### Calculated band gap and ionisation energy for films with (10-10) faces

Let's start with the table. It holds the band gap and ionisation energy of 7 films with (10-10) faces, all computed with PW91 in SIESTA 5.4.2. The crystal structures were relaxed beforehand with PBE, and these calculations start from those structures.

\begin{tabular}{lrrrr}
\hline
crystal & crystal structure & film & band gap (eV) & ionisation energy (eV) \\
\hline
Li3Al2GaO6(10-10) & P31m & 13.9 Å & 1.72 & 5.89 \\
AlGa5N6(10-10) & P31m & 14.4 Å & 2.00 & 5.86 \\
CdTe(10-10) & wurtzite & 4.0 Å & 1.88 & 5.33 \\
Sc2GaN3(10-10) & P-3m1 & 5.5 Å & 2.04 & 5.21 \\
Si(10-10) & R-3 & 6.1 Å, H-capped & 1.49 & 5.11 \\
TiTl2As2S6(10-10) & P-3 & 11.4 Å & 0.97 & 4.88 \\
Hf3As2S3(10-10) & P-62m & 6.2 Å & 0.15 & 3.40 \\
\hline
\end{tabular}

If you scan the ionisation energy column, the top value belongs to Li3Al2GaO6(10-10) with 5.89 eV and the bottom value to Hf3As2S3(10-10) with 3.40 eV. In general, a larger band gap comes with a higher ionisation energy in this table, with some exceptions. Not every pair fits. For Sc2GaN3(10-10) the band gap is 2.04 eV and for Li3Al2GaO6(10-10) it is 1.72 eV, so Sc2GaN3(10-10) is ahead there. Its ionisation energy, however, is lower: 5.21 eV for Sc2GaN3(10-10), 5.89 eV for Li3Al2GaO6(10-10).